On the Poisson's ratio, Young's modulus, elastic constant C44 and mean nearest-neighbour distance of crystals that contain palladium

The following table contains the Poisson's ratio, Young's modulus, elastic constant C44 and mean nearest-neighbour distance of 11 crystals that contain palladium. These values were obtained by calculation with SevenNet-l3i5, run in SevenNet 0.13.0.

```
crystal     structure  Poisson's ratio  Young's modulus (GPa)  C44 (GPa)  mean nearest-neighbour distance (Å)
Al7Pd3          Im-3m           0.4058                   68.2      17.76                                2.586
VFeNi3Pd3       P-4m2           0.3293                  162.8      79.07                                2.587
FePdSn2        P6/mmm           0.3743                   74.9      20.51                                2.730
Co3PdSi4           R3           0.3910                  141.4      45.42                                2.342
InPd        CsCl type           0.4688                   21.6      23.56                                2.866
AlPd7          I4/mmm           0.3761                  132.6      73.75                                2.742
NaScPd6O8        Pm-3           0.3998                   88.6      22.09                                2.111
VPd3       Cu3Au type           0.3351                  176.6      90.20                                2.762
ScPd3      Cu3Au type           0.3394                  134.5      62.17                                2.839
Pd4W             I4/m           0.3745                  151.0      72.30                                2.718
CoPd3      Cu3Au type           0.3390                  182.7     103.72                                2.739
```

The Poisson's ratio ranged from 0.3293 for VFeNi3Pd3 to 0.4688 for InPd. The Young's modulus and the Poisson's ratio generally moved in opposite directions: a higher Young's modulus mostly went with a lower Poisson's ratio.

This tendency did not hold for Co3PdSi4 and FePdSn2. Although Co3PdSi4 had the higher Young's modulus (141.4 GPa against 74.9 GPa), its Poisson's ratio of 0.3910 was higher than the 0.3743 of FePdSn2. In the comparison of Pd4W with ScPd3, the tendency did not hold either. Pd4W reached the higher Young's modulus of the two (151.0 GPa versus 134.5 GPa), yet its Poisson's ratio (0.3745) was higher than that of ScPd3 (0.3394).